Below are 7 sheets that contain oxygen with their energy above the bulk and layer spacing, all computed at the r2SCAN+D3(BJ)-ATM level using the unnamed code.

```
crystal       form  energy above the bulk (J/m²)  layer spacing (Å)
CuSnO2    4 layers                         0.272               4.55
ZnH2O2    2 layers                         0.570               4.56
NbBr2O    2 layers                         0.204               6.82
ZnSn3O4   2 layers                         0.368               4.83
CdMoTeO6  2 layers                         0.485               9.05
MgZnH4O4  2 layers                         0.569               4.60
Sn2O3     2 layers                         0.295               6.68
```

In this set, the layer spacing is largest for CdMoTeO6 (9.05 Å) and smallest for CuSnO2 (4.55 Å). For these crystals, knowing the layer spacing says little about the energy above the bulk. CuSnO2 and ZnH2O2 have nearly the same layer spacing (4.55 Å and 4.56 Å) but clearly different energies above the bulk (0.272 J/m² and 0.570 J/m²). Averaged over the 3 entries that contain zinc, the layer spacing is 4.66 Å. For the rest it is 6.78 Å.